### Point defects in crystals that contain tantalum and their calculated defect formation energy and density of states near the Fermi level

For 19 point defects in crystals that contain tantalum, the defect formation energy and density of states near the Fermi level given here were obtained from PBE calculations carried out with Quantum ESPRESSO.

<table>
<tr><th>crystal</th><th>crystal structure</th><th>defect</th><th>defect formation energy (eV)</th><th>DOS within 0.4 eV of the Fermi level (states/eV per atom)</th></tr>
<tr><td>TaNbN2</td><td>Imm2</td><td>N interstitial, cell of 33 atoms</td><td>4.240</td><td>0.14</td></tr>
<tr><td>TaNbC2</td><td>P-6m2</td><td>C vacancy (next to 6 Nb), cell of 31 atoms</td><td>1.025</td><td>0.27</td></tr>
<tr><td>Ti2TaNbC4</td><td>P2/m</td><td>Nb vacancy, cell of 31 atoms</td><td>5.925</td><td>0.28</td></tr>
<tr><td>TaSi2</td><td>P6_422</td><td>Ta vacancy, cell of 26 atoms</td><td>1.964</td><td>0.30</td></tr>
<tr><td>TaB2</td><td>P6/mmm</td><td>H interstitial, +0.75% biaxial strain in the (0001) plane, cell of 25 atoms</td><td>2.537</td><td>0.32</td></tr>
<tr><td>Ta3CN2</td><td>P-6m2</td><td>H interstitial, cell of 25 atoms</td><td>0.006</td><td>0.33</td></tr>
<tr><td>TaSiC2</td><td>P6_3mc</td><td>Ta-on-Si antisite, cell of 32 atoms</td><td>0.134</td><td>0.34</td></tr>
<tr><td>Zr2TaNbN4</td><td>P-6m2</td><td>C interstitial, cell of 33 atoms</td><td>4.743</td><td>0.35</td></tr>
<tr><td>TaSiSnC</td><td>Pmm2</td><td>Si-on-C antisite, cell of 32 atoms</td><td>-3.975</td><td>0.36</td></tr>
<tr><td>TiTa2Si4Ge2</td><td>C2</td><td>Ti-on-Si antisite (next to 5 Si, 2 Ta and 3 Ti), cell of 27 atoms</td><td>1.025</td><td>0.36</td></tr>
<tr><td>TaC</td><td>P6_3/mmc</td><td>Ta interstitial, cell of 33 atoms</td><td>6.192</td><td>0.38</td></tr>
<tr><td>TaMo3N4</td><td>P-3m1</td><td>Ta vacancy, cell of 31 atoms</td><td>0.666</td><td>0.39</td></tr>
<tr><td>Ta2VC3</td><td>P-3m1</td><td>C vacancy (next to 3 Ta and 3 V), cell of 23 atoms</td><td>0.105</td><td>0.42</td></tr>
<tr><td>TaNbN</td><td>P31m</td><td>H interstitial, cell of 28 atoms</td><td>0.068</td><td>0.42</td></tr>
<tr><td>BaTaAl4Au4</td><td>P4mm</td><td>Au-on-Al antisite (site 2 of 3), cell of 30 atoms</td><td>0.320</td><td>0.49</td></tr>
<tr><td>Ti2TaVSi4</td><td>Pmm2</td><td>Ta vacancy, cell of 31 atoms</td><td>1.574</td><td>0.62</td></tr>
<tr><td>Ta5Si3</td><td>P6_3/mcm</td><td>Si-on-Ta antisite (8-fold site), cell of 32 atoms</td><td>2.902</td><td>0.62</td></tr>
<tr><td>Ti3TaSi4</td><td>Pmmm</td><td>Si vacancy (site 1 of 2), cell of 31 atoms</td><td>2.000</td><td>0.68</td></tr>
<tr><td>TaNbCo4</td><td>F-43m</td><td>Ta-on-Co antisite, cell of 24 atoms</td><td>0.599</td><td>1.39</td></tr>
</table>

Among the entries, the Ta-on-Co antisite in TaNbCo4 has the highest density of states near the Fermi level at 1.39 states/eV per atom, while the N interstitial in TaNbN2 has the lowest, at 0.14 states/eV per atom. No evident connection between the defect formation energy and the density of states near the Fermi level emerges from these data.

Each defect is taken as neutral, and its energy is referred to the pure elements as the source and sink of atoms.